Results for crystals that contain chromium: density, volume per atom and maximum atomic spin moment

Using VASP with PBEsol, we calculated the density, volume per atom and maximum atomic spin moment of 12 crystals that contain chromium. The table summarizes the values.

```
crystal       structure  density (g/cm³)  volume per atom (Å³)  max. spin moment of an atom (μB)
CrCdO2           P2_1/m            5.737                  14.2                               3.1
MnCrO4           P2_1/m            4.689                  10.1                               2.8
CrAs4H12ICl2       C2/m            2.441                  19.1                               2.7
HfCr3N4            Cmmm            8.668                   9.4                               2.5
ZrNbCrN3           Imm2            7.441                  10.3                               2.3
CrWN2            P4/mmm           11.697                   9.4                               2.3
ZrTiCr2N4          Pmm2            6.495                   9.6                               2.2
La2CrNiO6         Fm-3m            7.188                  11.2                               2.1
Rb2CrF6           Fm-3m            3.684                  16.9                               1.9
Sr2TiCrO6        P4/mmm            5.418                  11.4                               1.8
ZrHfCr2C2N2        P3m1            8.315                  10.6                               1.7
Cr3Ag2TeS6        P-62m            5.772                  16.6                               0.7
```

The volume per atom and the density mostly move in opposite directions. A crystal with a larger volume per atom usually has a lower density. Comparing La2CrNiO6 with MnCrO4 shows an exception. The volume per atom of La2CrNiO6 is larger (11.2 Å³ against 10.1 Å³), while its density is higher (7.188 g/cm³ against 4.689 g/cm³). La2CrNiO6 is denser than MnCrO4 even though it has the larger volume per atom. The reason is that its atoms are heavier on average, with a mean atomic mass of 48.5 u against 28.5 u. Since density is mean atomic mass divided by volume per atom, the heavier atoms more than make up for the extra volume. The mean density is 8.523 g/cm³ for the 5 crystals that contain nitrogen, and 4.990 g/cm³ for all the others.